### Crystals of space group Imm2: mean nearest-neighbour distance and formation energy

The mean nearest-neighbour distance and formation energy shown below were computed for 12 crystals of space group Imm2 using r2SCAN in VASP.

```
crystal	mean nearest-neighbour distance (Å)	formation energy (eV/atom)
La3Sc	3.487	0.0580
SrLaBi	3.407	-0.8187
SrCaSn2Se6	2.770	-0.9983
ZnHg2Te3	2.715	-0.3110
In5As4P	2.611	-0.3863
Zn2CdSe2S	2.410	-0.8414
GaAsTeS2	2.357	-0.1807
Zr8TeSe3N8	2.315	-1.8656
Ta2W2CN3	2.196	-0.7477
TiMoN2	2.153	-1.2308
ZrHfTiO6	2.122	-3.5349
CdWPb2O6	2.041	-1.7423
```

In most cases, a crystal with a higher formation energy than another also has a larger mean nearest-neighbour distance. Not every pair follows this pattern. Although GaAsTeS2 has a higher formation energy than SrLaBi, −0.1807 eV/atom versus −0.8187 eV/atom, its mean nearest-neighbour distance of 2.357 Å is smaller than that of SrLaBi, which is 3.407 Å. The comparison of Ta2W2CN3 with SrCaSn2Se6 gives a further case of this kind. With a formation energy of −0.7477 eV/atom, Ta2W2CN3 lies above SrCaSn2Se6 at −0.9983 eV/atom, and still its mean nearest-neighbour distance (2.196 Å) is smaller than that of SrCaSn2Se6 (2.770 Å). In terms of formation energy, the table spans from ZrHfTiO6, at −3.5349 eV/atom, up to La3Sc, at 0.0580 eV/atom.